For 8 crystals that contain lithium, the minimum direct gaps were calculated with r2SCAN+rVV10 using VASP 6.6.1, and the results are collected in the table. The crystal structures had been relaxed beforehand with r2SCAN. The mean atomic mass was derived from the formula of each crystal rather than calculated.

| crystal | structure | mean atomic mass (u) | minimum direct gap (eV) |
|---|---|---|---|
| LiNbS3 | R3c | 39.2 | 1.28 |
| K3LiO2 | Pn-3m | 26.0 | 1.96 |
| LiGaSeS | I2_12_12_1 | 46.9 | 3.12 |
| Li2HN | R3m | 7.2 | 3.19 |
| KLiSn4Cl10 | I422 | 54.7 | 3.28 |
| LiHC2O2 | P-1 | 10.7 | 3.67 |
| LiLuO2 | I4_1/amd | 53.5 | 4.66 |
| LiAlO2 | I4_1/amd | 16.5 | 7.43 |

LiAlO2 gave the largest minimum direct gap of all the crystals listed (7.43 eV), and LiNbS3 gave the smallest minimum direct gap (1.28 eV). Comparing the minimum direct gap with the mean atomic mass gave no clear pattern for the crystals in the table.

It should be kept in mind that calculations of this kind do not establish that every crystal here can be made. Some are known only on paper.